Crystals that contain bismuth: Young's modulus and transverse speed of sound

The table lists the Young's modulus and transverse speed of sound of 11 crystals that contain bismuth, calculated with SevenNet-0 in SevenNet 0.13.0. The column for mean atomic mass was derived from the chemical formula, not calculated.

| crystal | structure | Young's modulus (GPa) | transverse speed of sound (km/s) | mean atomic mass (u) |
|---|---|---|---|---|
| Sr3Bi4 | Fdd2 | 18.67 | 0.98 | 157.0 |
| InBi | zinc blende | 28.06 | 1.24 | 161.9 |
| Sr4Bi2O | I4/mmm | 35.39 | 1.52 | 112.1 |
| In2Pd3Bi2 | C2/m | 41.90 | 1.21 | 138.1 |
| ScBi | rock salt | 44.03 | 1.46 | 127.0 |
| In2Ag3BiO6 | C2/m | 55.60 | 1.66 | 71.5 |
| Bi2O3 | P-3m1 | 64.79 | 1.53 | 93.2 |
| TaSn2BiO6 | R-3 | 67.15 | 1.78 | 72.3 |
| Be6BiAsP2 | Fmm2 | 68.21 | 2.38 | 40.0 |
| GaIn2BiO6 | R3 | 130.15 | 2.52 | 60.4 |
| Sn4BiSb3O14 | R-3m | 172.10 | 3.05 | 57.9 |

The highest Young's modulus was found for Sn4BiSb3O14, at 172.10 GPa. The lowest Young's modulus belonged to Sr3Bi4, at 18.67 GPa. As a tendency, the Young's modulus was higher for crystals with a higher transverse speed of sound. One exception was InBi: its transverse speed of sound was higher than that of In2Pd3Bi2 (1.24 km/s against 1.21 km/s), yet its Young's modulus was lower (28.06 GPa against 41.90 GPa). The mean Young's modulus was 87.53 GPa for the 6 crystals that contain oxygen, and 40.17 GPa for the rest.